We take 9 crystals that contain rhodium and compare their Poisson's ratio, shear modulus and transverse speed of sound, calculated with r2SCAN using VASP.

```
crystal             Poisson's ratio  shear modulus (GPa)  transverse speed of sound (km/s)
MgRh (CsCl type)               0.28                65.87                               3.0
RhPb (R-3m)                    0.39                28.39                               1.5
Rh7W (Fm-3m)                   0.26               167.61                               3.5
Al2RhRu (P4/mmm)               0.25               130.10                               4.0
Au3Rh (Cu3Au type)             0.44                22.48                               1.1
Al4Rh3Ru (Im-3m)               0.26               128.27                               4.0
AuRh3 (Cu3Au type)             0.34                87.10                               2.5
Al4RhRu3 (Im-3m)               0.27               117.63                               3.8
ThRh (Cmcm)                    0.41                22.70                               1.4
```

A higher Poisson's ratio usually comes with a lower shear modulus here, with some exceptions. Compare Rh7W and Al2RhRu. The Poisson's ratio of Rh7W is higher (0.26 against 0.25), but its shear modulus is higher (167.61 GPa against 130.10 GPa). The shear modulus spans from Au3Rh, at 22.48 GPa, to Rh7W, at 167.61 GPa.